**Calculated lattice parameter a and heat capacity at 300 K for crystals with the rock-salt structure that contain selenium**

For 7 crystals with the rock-salt structure that contain selenium, PET-OMAD-S calculations in UPET yield the lattice parameter a and heat capacity at 300 K shown in the table.

\begin{tabular}{lrr}
\hline
crystal & a (Å) & isobaric heat capacity at 300 K (J/(K·mol of atoms)) \\
\hline
ScSe & 5.396 & 23.8 \\
YSe & 5.690 & 24.1 \\
MgSe & 5.447 & 24.4 \\
LaSe & 6.020 & 24.4 \\
SrSe & 6.197 & 24.9 \\
BaSe & 6.561 & 25.0 \\
PbSe & 6.104 & 25.7 \\
\hline
\end{tabular}

PbSe tops the table in heat capacity at 300 K with 25.7 J/(K·mol of atoms). ScSe sits at the bottom with 23.8 J/(K·mol of atoms). In general, where the lattice parameter a is larger, the heat capacity at 300 K is higher too. Compare YSe and MgSe. The lattice parameter a of YSe is larger, 5.690 Å against 5.447 Å, yet its heat capacity at 300 K of 24.1 J/(K·mol of atoms) is lower than the 24.4 J/(K·mol of atoms) of MgSe. Moving one element down its group, the heat capacity at 300 K rises at each step: ScSe 23.8 J/(K·mol of atoms), YSe 24.1 J/(K·mol of atoms), LaSe 24.4 J/(K·mol of atoms).